Computed elastic constant C33 and Debye temperature for a set of crystals that contain tantalum

This table gives elastic constant C33 and Debye temperature for 10 crystals that contain tantalum. The values are not measured. They were calculated with r2SCAN, using the unnamed plane-wave code.

```
crystal         structure  C33 (GPa)  elastic Debye temperature (K)
TaNb2VC4            I-4m2     670.82                            731
TaMo3N4             P-6m2     765.38                            716
Ta4NbN5             P-6m2     853.08                            643
HfTaC2             P4/nmm     653.80                            586
Li2TaNbO6              R3     262.32                            546
TaNbMoP3             P3m1     439.96                            531
Sr3TaGa3Si2O14       P321     201.61                            443
LiTaNbAgO6             R3     221.39                            409
TaSN               P4/nmm     382.37                            405
Ta2NbGe3            P-3m1     211.13                            339
```

As a rule of thumb for this table, the higher the elastic constant C33, the higher the Debye temperature. Not every pair of crystals follows it. The tendency does not hold for Ta4NbN5 and TaNb2VC4. For Ta4NbN5, the elastic constant C33 is 853.08 GPa and the Debye temperature is 643 K. For TaNb2VC4, they are 670.82 GPa and 731 K. So Ta4NbN5 has the higher elastic constant C33 but the lower Debye temperature.

The tendency also fails for TaSN and Sr3TaGa3Si2O14. TaSN has the higher elastic constant C33 of the two (382.37 GPa and 201.61 GPa), yet the Debye temperature of TaSN, 405 K, is lower than the 443 K of Sr3TaGa3Si2O14. The highest elastic constant C33 in the table belongs to Ta4NbN5 (853.08 GPa), and the lowest to Sr3TaGa3Si2O14 (201.61 GPa).